VASP 6.6.1 was used to compute the maximum atomic spin moment and volume per atom of 9 crystals of space group P-6 with PBE. The table collects the results.

| crystal | max. spin moment of an atom (μB) | volume per atom (Å³) |
|---|---|---|
| Li2Co12P7 | 0.00 | 11.27 |
| Sc2Co12P7 | 0.75 | 11.54 |
| Mn6Mo6P7 | 2.85 | 13.21 |
| Ca2Ni12As4P3 | 0.00 | 13.31 |
| Hf5Ni9Si4P3 | 0.00 | 13.52 |
| Ca2Ni12As7 | 0.00 | 13.93 |
| La2Co12As7 | 1.11 | 14.03 |
| La2Ni3Cu9As7 | 0.00 | 15.95 |
| Ca5Ni9As7 | 0.00 | 16.87 |

The maximum atomic spin moment and the volume per atom show no clear link in this table. At the top for volume per atom stands Ca5Ni9As7, with 16.87 Å³. At the bottom stands Li2Co12P7, with 11.27 Å³. The 5 crystals that contain phosphorus have a mean volume per atom of 12.57 Å³. The others average 15.20 Å³.